**Silver-doped crystals: distance to the site's neighbours, substitution energy and density of states near the Fermi level**

In the following table I have gathered the distance to the site's neighbours, substitution energy and density of states near the Fermi level of 8 silver-doped crystals, which were obtained from PBEsol calculations carried out in the unnamed plane-wave code.

```
crystal     crystal structure                      defect  mean distance to neighbours (Å)  substitution energy (eV)  DOS within 0.4 eV of the Fermi level (states/eV per atom)
Ti2PdPt9               P4/mmm  Ag-doped, cell of 24 atoms                             2.79                       1.0                                                      0.692
TiAu                   P4/nmm  Ag-doped, cell of 32 atoms                             2.96                       0.8                                                      0.590
TiPtSi2                    Pm  Ag-doped, cell of 32 atoms                             2.73                       1.7                                                      0.588
RuO2                 P4_2/mnm  Ag-doped, cell of 24 atoms                             2.16                       2.5                                                      0.553
AlPt3                  P4/mbm  Ag-doped, cell of 32 atoms                             2.83                       0.6                                                      0.490
GaPt5P                 P4/mmm  Ag-doped, cell of 28 atoms                             2.82                       1.8                                                      0.360
LiZn3CdPt3              P-4m2  Ag-doped, cell of 32 atoms                             2.75                       1.2                                                      0.336
ThAl8Pd4               I4/mmm  Ag-doped, cell of 26 atoms                             2.72                       1.6                                                      0.331
```

Of all the crystals in the table, Ag-doped TiAu has the largest distance to the site's neighbours at 2.96 Å, while Ag-doped RuO2 has the smallest distance to the site's neighbours at 2.16 Å. In most cases, the crystals with a higher substitution energy are the ones whose distance to the site's neighbours is smaller, so the two properties tend to change in opposite directions. An example that breaks the trend is Ag-doped GaPt5P, whose substitution energy of 1.8 eV is higher than the 1.2 eV of Ag-doped LiZn3CdPt3, but whose distance to the site's neighbours of 2.82 Å is larger than the 2.75 Å of Ag-doped LiZn3CdPt3. It is assumed that the defects are neutral, and the energies correspond to exchanging atoms with the pure elements.